Using GPAW with local orbitals at the LDA level, we calculated the band gaps of 12 crystals that contain hydrogen. The table summarizes the results. These calculations start from structures relaxed with r2SCAN+D3(BJ). The mean atomic mass requires no calculation, as the formula determines it.

| crystal | mean atomic mass (u) | band gap (eV) |
|---|---|---|
| H2SO4 (P2_12_12_1) | 14.01 | 6.35 |
| H4C8N (P-1) | 8.78 | 1.40 |
| H2O (P4_2nm) | 6.00 | 5.47 |
| H2Se (P4_2nm) | 27.00 | 3.39 |
| TeH2O4 (P2_12_12_1) | 27.66 | 1.59 |
| TeH2O3 (P1) | 29.60 | 3.30 |
| MgH2O2 (P-3m1) | 11.66 | 4.46 |
| HCl (I4mm) | 18.23 | 4.90 |
| H2S (P4_2nm) | 11.36 | 4.29 |
| H4C9N2O (C2/m) | 9.76 | 1.33 |
| H2SeO4 (P2_12_12_1) | 20.71 | 3.51 |
| H3C8N2O2 (P2_1) | 10.61 | 1.36 |

With 6.35 eV, H2SO4 shows the largest band gap. H4C9N2O shows the smallest, with 1.33 eV. The band gap and the mean atomic mass show no clear relation in this table. The 3 crystals that contain carbon have a mean band gap of 1.36 eV, the others one of 4.14 eV. Measured band gaps are typically larger than those obtained with LDA.